Calculated lattice parameter a, density and Debye temperature of crystals of space group Pmmm that contain tin

This table gives lattice parameter a, density and Debye temperature for 9 crystals of space group Pmmm that contain tin. The values are not measured. They were calculated with PBEsol, using the unnamed plane-wave code. These calculations say nothing about whether every crystal listed can actually be made. Some are known only from calculations.

```
crystal         a (Å)  density (g/cm³)  elastic Debye temperature (K)
NiCu2Pd3Sn2    3.9256            10.59                          293.2
Co2Cu2AgAuSn2  3.9148            11.25                          291.0
NiCuPd4Sn2     3.8736            10.99                          319.3
Ni5Cu4Pd3Sn4   3.7643            10.15                          315.1
NiCuPdSn       3.7408            10.33                          334.3
Ni2CuSn        3.6865             9.69                          358.4
Ni7Cu4PdSn4    3.6756             9.85                          338.4
CoCuAuSn       3.6040            12.49                          277.3
Ti2ZnSn        2.9245             6.95                          387.2
```

The Debye temperature is highest for Ti2ZnSn, at 387.2 K, and lowest for CoCuAuSn, at 277.3 K. The table shows a tendency for the density to decrease as the Debye temperature increases. Some crystals do not fit this tendency. The tendency does not hold for NiCuPd4Sn2 and NiCu2Pd3Sn2. For NiCuPd4Sn2, the Debye temperature is 319.3 K and the density is 10.99 g/cm³. For NiCu2Pd3Sn2, they are 293.2 K and 10.59 g/cm³. So NiCuPd4Sn2 has the higher Debye temperature but the higher density.